## Crystals of four elements: calculated estimated Vickers hardness and transverse speed of sound

Calculations with MACE 0.3.16 at the MACE-MPA-0 level yielded the estimated Vickers hardness and transverse speed of sound reported below for 9 crystals of four elements.

| crystal | estimated Vickers hardness (GPa) | transverse speed of sound (km/s) |
|---|---|---|
| GaIn3SbAs3 (Pmm2) | 3 | 1.98 |
| GaIn4As4P (I-4m2) | 4 | 2.15 |
| AlIn2Sb2P (I-4m2) | 3 | 2.16 |
| In6AsP2N3 (P3m1) | 4 | 2.18 |
| Al2In4Sb3P3 (P3m1) | 3 | 2.19 |
| Ga6Sb2AsP3 (Pm) | 5 | 2.63 |
| Al4Ga2As5P (Cm) | 5 | 2.97 |
| AlGa2In3P6 (Cm) | 5 | 2.98 |
| Al2B2SbP3 (Fmm2) | 5 | 3.24 |

Across the table, the estimated Vickers hardness generally follows the transverse speed of sound: where the transverse speed of sound is higher, the estimated Vickers hardness is usually higher too. Not all pairs follow the trend. For Al2In4Sb3P3, the transverse speed of sound is higher than for GaIn4As4P (2.19 km/s against 2.15 km/s), while the estimated Vickers hardness of Al2In4Sb3P3 (3 GPa) is lower than that of GaIn4As4P (4 GPa).